## Net spin moments per atom, computed for crystals of four elements

The following table gives net spin moments per atom for 12 crystals of four elements, as calculated by VASP at the r2SCAN level. All structures had been relaxed beforehand using PBE+U. The mean atomic mass listed for each crystal follows directly from its formula.

| crystal | mean atomic mass (u) | net moment per atom (μB) |
|---|---|---|
| CrGaHg4O7 (P6_3/mmc) | 80 | 0.23 |
| Ba3VAgO6 (R-3c) | 61 | 0.00 |
| RbZrNiF7 (Cmcm) | 37 | 0.20 |
| FeCo2MoO6 (R3) | 37 | 0.40 |
| NaMnMo2O8 (C2/c) | 33 | 0.33 |
| V4MnFeO8 (I-4m2) | 32 | 0.06 |
| Sr2MnS3O9 (P-1) | 31 | 0.33 |
| CsVB2O6 (Pmn2_1) | 30 | 0.00 |
| K2V2FeO7 (P-42_1m) | 29 | 0.33 |
| Na2LiCr6O13 (C2/m) | 26 | 0.59 |
| Mg2CrNO6 (Cmcm) | 21 | 0.00 |
| Li5Mn2CoO8 (C2) | 21 | 0.38 |

Net spin moment per atom and mean atomic mass show no clear relation in this table. For the 4 entries that contain vanadium, the mean net spin moment per atom is 0.10 μB. It is 0.31 μB for all other entries.